Results for crystals that contain indium: minimum direct gap, formation energy and volume per atom

The following table holds the minimum direct gap, formation energy and volume per atom of 16 crystals that contain indium. All values come from calculations with LDA in CP2K.

```
crystal     structure  minimum direct gap (eV)  formation energy (eV/atom)  volume per atom (Å³)
InAlSb2        Pmn2_1                      0.5                     -0.1339                 30.86
InSb3S6           R3m                      0.3                     -0.4057                 22.37
Ga3InAsP3          Cm                      0.7                     -0.3314                 21.56
AlGa2InP4       P-42m                      1.4                     -0.4106                 21.00
Al2Ga3InP6       P3m1                      1.1                     -0.4435                 20.64
AlInS3            R32                      1.7                     -0.9528                 19.08
GaInCu2S4         I-4                      0.4                     -0.6797                 19.05
ScInN2         Pmn2_1                      1.7                     -1.1008                 14.51
Ga2InN3        P6_3mc                      0.6                     -0.5375                 12.53
ScIn2BN4           Cm                      0.7                     -0.6170                 12.23
Al2GaIn2N5         Cm                      1.3                     -0.9113                 12.21
YSc2In2N5        Imm2                      0.9                     -1.3476                 12.12
Y2AlInN4         P2/m                      1.5                     -1.3502                 12.12
ScInN2         P4/mmm                      1.0                     -1.1372                 11.69
Al2GaInN4       I-42m                      2.1                     -1.1001                 11.56
MgGaInO4         Imma                      2.1                     -2.1963                 11.50
```

Crystals with a higher formation energy mostly have a larger volume per atom as well. A case that does not fit is the comparison of Ga2InN3 (formation energy -0.5375 eV/atom, volume per atom 12.53 Å³) with AlInS3 (formation energy -0.9528 eV/atom, volume per atom 19.08 Å³), where the higher formation energy is accompanied by a smaller volume per atom. The largest value of the volume per atom belongs to InAlSb2 (30.86 Å³) and the smallest to MgGaInO4 (11.50 Å³). The 8 crystals that contain nitrogen have a mean volume per atom of 12.37 Å³, and the others have one of 20.76 Å³.